The table below lists the band gaps of 12 crystals that contain hydrogen, which I calculated with LDA in VASP. The geometries come from an earlier relaxation with r2SCAN+D3(BJ). The mean atomic mass in the table is not a calculated result. It follows directly from the chemical formula.

\begin{tabular}{lrr}
\hline
crystal & band gap (eV) & mean atomic mass (u) \\
\hline
HgH3CSO3 (C2/c) & 3.011 & 33 \\
H3Se2C4NO (P-1) & 0.618 & 22 \\
Au5HCl4 (I4/mmm) & 0.000 & 113 \\
ZnH10C10Br4N2 (P2\_1/c) & 1.648 & 20 \\
ZnH10C10N2Cl4 (P2\_1/c) & 2.067 & 14 \\
TeH5C9ClO (P-1) & 0.844 & 17 \\
H3C8NOF2 (P2\_1/c) & 0.925 & 11 \\
H15C14SO (P-1) & 0.605 & 7 \\
SnH20Se2C8Cl4 (P2\_1/c) & 2.545 & 15 \\
H2C9S2I2N2 (P-1) & 1.359 & 27 \\
H5SeC9ClO (P-1) & 1.090 & 14 \\
Te6H2C7 (P-1) & 0.188 & 57 \\
\hline
\end{tabular}

HgH3CSO3 has the largest band gap in the table, at 3.011 eV, and Au5HCl4 the smallest band gap, at 0.000 eV. There is no consistent pattern linking band gap to mean atomic mass among these entries.